The table lists 14 films with (0001) faces with their ionisation energy and band gap. All values were calculated with HSEsol in VASP 6.6.1. A prior relaxation with PBE provided the crystal structures.

| crystal | crystal structure | film | ionisation energy (eV) | band gap (eV) |
|---|---|---|---|---|
| TlMo3Te3(0001) | P6_3/m | 9.2 Å | 4.85 | 0.48 |
| Ge4H(0001) | – | 13 Å, H-capped, H at the surface | 4.68 | 0.55 |
| Ge(0001) | P6_3/mmc | 13.4 Å, H-capped | 4.75 | 0.73 |
| Te(0001) | P3_121 | 6.0 Å | 5.98 | 0.73 |
| Rh2S3(0001) | R-3c | 10.6 Å | 5.85 | 1.04 |
| Sn3N4(0001) | P6_3/m | 6.9 Å | 6.65 | 1.16 |
| Cu3AgO2(0001) | – | 12 Å, O at the surface | 6.31 | 2.02 |
| Cu6Ag2SeO3(0001) | – | 12 Å, Se at the surface | 6.03 | 2.14 |
| Si3N4(0001) | P6_3/m | 4.4 Å | 6.68 | 2.43 |
| CaMgSn2O6(0001) | – | 10 Å, Ca at the surface | 4.80 | 3.82 |
| GeO2(0001) | P3_121 | 7.7 Å | 9.61 | 4.19 |
| MgSnO3(0001) | – | 10 Å, Mg at the surface | 7.39 | 4.49 |
| SiO2(0001) | P3_121 | 5.5 Å | 9.59 | 5.14 |
| Al2O3(0001) | R-3c | 6.6 Å | 8.26 | 6.56 |

- Crystals with a higher ionisation energy tend to have a larger band gap as well. The rule is not strict.
- Sn3N4(0001) is an exception. Its ionisation energy is higher than that of CaMgSn2O6(0001) (6.65 eV against 4.80 eV). Yet its band gap, 1.16 eV, is smaller than that of CaMgSn2O6(0001), 3.82 eV.
- The band gap reaches its maximum for Al2O3(0001) and its minimum for TlMo3Te3(0001). The two values are 6.56 eV and 0.48 eV.